**Calculated outward shift of the neighbours, maximum shift of a host atom and defect formation energy of point defects in crystals that contain silicon**

For 9 point defects in crystals that contain silicon, the table gives the outward shift of the neighbours, maximum shift of a host atom and defect formation energy as calculated with r2SCAN in GPAW.

<table>
<tr><th>crystal</th><th>crystal structure</th><th>defect</th><th>mean outward shift of neighbours (Å)</th><th>max. shift of a host atom (Å)</th><th>defect formation energy (eV)</th></tr>
<tr><td>Li2Si</td><td>R-3m</td><td>Li vacancy (13-fold site), cell of 23 atoms</td><td>-0.04</td><td>0.18</td><td>0.9</td></tr>
<tr><td>Si5C3</td><td>P-43m</td><td>Si-on-C antisite, cell of 32 atoms</td><td>0.30</td><td>0.31</td><td>1.3</td></tr>
<tr><td>SiGe2</td><td>C2/m</td><td>Si vacancy (next to 4 Ge), cell of 23 atoms</td><td>-0.12</td><td>0.35</td><td>2.6</td></tr>
<tr><td>WMo2Si6</td><td>C222</td><td>W vacancy, cell of 35 atoms</td><td>-0.07</td><td>0.12</td><td>2.7</td></tr>
<tr><td>Si5Ge7</td><td>R3</td><td>Si vacancy (site 5 of 5), cell of 23 atoms</td><td>-0.19</td><td>0.34</td><td>3.0</td></tr>
<tr><td>Si3Ge</td><td>P3m1</td><td>Ge vacancy, cell of 35 atoms</td><td>-0.16</td><td>0.23</td><td>3.5</td></tr>
<tr><td>Si5Ge3</td><td>Cmm2</td><td>Ge vacancy (next to 1 Ge and 3 Si), cell of 31 atoms</td><td>-0.29</td><td>0.47</td><td>3.6</td></tr>
<tr><td>Si7Ge</td><td>I-42m</td><td>Ge vacancy, cell of 31 atoms</td><td>-0.03</td><td>0.08</td><td>3.8</td></tr>
<tr><td>V3Si</td><td>Pm-3n</td><td>Si vacancy, cell of 31 atoms</td><td>0.04</td><td>0.05</td><td>5.1</td></tr>
</table>

As a tendency, crystals whose maximum shift of a host atom is larger have a smaller outward shift of the neighbours. The tendency does not hold for the Si-on-C antisite in Si5C3 and the W vacancy in WMo2Si6: the maximum shift of a host atom of the Si-on-C antisite in Si5C3 is larger (0.31 Å against 0.12 Å), but its outward shift of the neighbours, 0.30 Å, is larger than that of the W vacancy in WMo2Si6, -0.07 Å.

A mean maximum shift of a host atom of 0.29 Å holds for the 5 crystals that contain germanium, and one of 0.17 Å for the others. Of the crystals listed, the Ge vacancy in Si5Ge3 has the largest maximum shift of a host atom, at 0.47 Å, and the Si vacancy in V3Si the smallest maximum shift of a host atom, at 0.05 Å.

Energies are for neutral defects whose atoms are exchanged with the pure elements.